For 18 crystals of space group P3m1, the maximum zone-centre phonon frequency without LO shift, bulk modulus and Debye temperature given below were calculated with PBEsol in Quantum ESPRESSO.

```
crystal,"max. phonon at Γ, no LO shift (cm⁻¹)",bulk modulus (GPa),elastic Debye temperature (K)
Hg6Te3Se2S,232.44,46.02,136
Cd3HgTeSe3,185.86,48.57,160
Zn2CdTe3,188.30,47.36,197
ZnCd2TeS2,294.89,54.47,208
MgZn5Te6,288.50,48.14,213
Al2GaSb3,322.93,53.45,273
ZrNbSi,405.16,128.40,298
AlInAsP,408.15,69.43,326
LaAlInN3,575.15,162.15,348
AlGa2As2P,410.79,75.53,376
ZrGeC2,668.18,149.33,432
Si5Sn,482.51,79.05,443
AlGeP,432.59,79.67,444
SiGe,479.92,81.64,452
TaNbC,652.23,254.61,458
CaAlSiH,1189.08,56.52,534
GaBN2,1050.35,245.49,824
AlBN2,1019.81,252.39,1078
```

Ordered by bulk modulus, the crystals fall roughly into the same order of Debye temperature. Compared with CaAlSiH, LaAlInN3 has a higher bulk modulus (162.15 GPa against 56.52 GPa) but a lower Debye temperature (348 K against 534 K), contrary to the trend. With a bulk modulus of 254.61 GPa, TaNbC nearly matches AlBN2 at 252.39 GPa, yet the Debye temperature differs markedly, 458 K against 1078 K. Whether every crystal listed here can actually be made is not settled by such calculations, and some are known only on paper.